We calculated the band gap, transverse speed of sound and longitudinal speed of sound for 8 crystals that contain selenium and collected the results in the table below. The method was LDA, and the program was VASP.

| crystal | structure | band gap (eV) | transverse speed of sound (km/s) | longitudinal speed of sound (km/s) |
|---|---|---|---|---|
| SrSe | rock salt | 1.9 | 2.561 | 4.4 |
| CaSe | rock salt | 1.7 | 3.047 | 5.2 |
| SiGeSe2S2 | C2 | 1.5 | 2.046 | 3.5 |
| Ca2TeSe | P4/mmm | 1.4 | 2.688 | 4.6 |
| CsKCdSe2 | P-4m2 | 0.9 | 1.434 | 3.1 |
| GeSe | R3m | 0.2 | 2.535 | 4.2 |
| Pb5SeS4 | I4/mmm | 0.0 | 2.026 | 3.6 |
| CdHgTeSe | P3m1 | 0.0 | 1.414 | 3.1 |

Next we compared the transverse speed of sound with the band gap. Crystals with a higher transverse speed of sound mostly had a larger band gap as well, though not in every case. The trend did not hold for every pair. CaSe had the higher transverse speed of sound (3.047 km/s against 2.561 km/s), yet its band gap (1.7 eV) was smaller than that of SrSe (1.9 eV). We compared SiGeSe2S2 and Pb5SeS4, which had nearly the same transverse speed of sound: 2.046 km/s and 2.026 km/s. Their band gap came out clearly different, at 1.5 eV and 0.0 eV.